The following defect formation energy and maximum atomic spin moment of 11 point defects in crystals that contain phosphorus come from calculations I ran in VASP with PBE.

| crystal | crystal structure | defect | defect formation energy (eV) | max. spin moment of an atom (μB) |
|---|---|---|---|---|
| K2MnPI | Ima2 | K interstitial, cell of 31 atoms | 0.00 | 4.20 |
| KCrP2S7 | C2 | P-on-S antisite (site 3 of 4), cell of 33 atoms | 1.49 | 2.79 |
| FeP2 | Pnnm | P-on-Fe antisite, cell of 24 atoms | 2.26 | 0.47 |
| GaAlP2 | P-4m2 | Ga-on-P antisite, cell of 32 atoms | 3.20 | 0.31 |
| Ga2In2AsPN2 | Pm | In vacancy (site 4 of 4), cell of 23 atoms | 3.93 | 0.29 |
| MgSiP2 | I-42d | Si-on-P antisite, cell of 32 atoms | 2.13 | 0.19 |
| AlP | zinc blende | Al-on-P antisite, cell of 54 atoms | 5.49 | 0.17 |
| Cu3PS4 | Pmn2_1 | P interstitial, cell of 33 atoms | 2.02 | 0.14 |
| AlGa3AsP3 | R3m | Ga vacancy (site 3 of 3), cell of 31 atoms | 4.14 | 0.13 |
| AlGa2As2P | I-4m2 | Ga vacancy, +2% biaxial strain in the (001) plane, cell of 29 atoms | 3.91 | 0.10 |
| Zn2HgSn3P6 | P-4m2 | Sn vacancy (site 2 of 2), cell of 23 atoms | 4.29 | 0.00 |

Where the maximum atomic spin moment is larger, the defect formation energy tends to be lower. The Ga-on-P antisite in GaAlP2 goes against this. Its maximum atomic spin moment is larger than that of the P interstitial in Cu3PS4 (0.31 μB against 0.14 μB), yet its defect formation energy is higher (3.20 eV against 2.02 eV). Of all entries, the K interstitial in K2MnPI shows the largest maximum atomic spin moment (4.20 μB) and the Sn vacancy in Zn2HgSn3P6 the smallest (0.00 μB). The energies below are for neutral defects, taking the pure elements as the source and sink of the exchanged atoms.